### The maximum atomic spin moments of crystals that contain vanadium as calculated

For 11 crystals that contain vanadium, the following table gives the maximum atomic spin moments. These values come from calculations with r2SCAN, carried out in GPAW 26.7.0. The mean atomic mass requires no calculation of the crystal at all, since it follows from the formula.

```json
[
  {"crystal": "V2MnGaCo4", "structure": "I4mm", "mean atomic mass (u)": 58, "max. spin moment of an atom (μB)": 3.22},
  {"crystal": "TaNbV2O8", "structure": "C222", "mean atomic mass (u)": 42, "max. spin moment of an atom (μB)": 1.80},
  {"crystal": "VBO3", "structure": "R-3c", "mean atomic mass (u)": 22, "max. spin moment of an atom (μB)": 1.79},
  {"crystal": "NbVO4", "structure": "I-4m2", "mean atomic mass (u)": 35, "max. spin moment of an atom (μB)": 1.76},
  {"crystal": "Ti2TaVO8", "structure": "Cm", "mean atomic mass (u)": 38, "max. spin moment of an atom (μB)": 1.72},
  {"crystal": "SrVAs2", "structure": "P2_1/c", "mean atomic mass (u)": 72, "max. spin moment of an atom (μB)": 1.31},
  {"crystal": "VO2", "structure": "Pbcn", "mean atomic mass (u)": 28, "max. spin moment of an atom (μB)": 1.12},
  {"crystal": "HfVO4", "structure": "P-4m2", "mean atomic mass (u)": 49, "max. spin moment of an atom (μB)": 1.07},
  {"crystal": "VCdO3", "structure": "Cmmm", "mean atomic mass (u)": 42, "max. spin moment of an atom (μB)": 1.05},
  {"crystal": "VTeO4", "structure": "P2_1/c", "mean atomic mass (u)": 40, "max. spin moment of an atom (μB)": 1.01},
  {"crystal": "Ti3VO8", "structure": "Immm", "mean atomic mass (u)": 27, "max. spin moment of an atom (μB)": 0.96}
]
```

The maximum atomic spin moment ranges from 0.96 μB for Ti3VO8 up to 3.22 μB for V2MnGaCo4, so these two crystals mark the smallest and the largest maximum atomic spin moment in the table. No clear trend emerges when the maximum atomic spin moment is set against the mean atomic mass for the crystals listed here.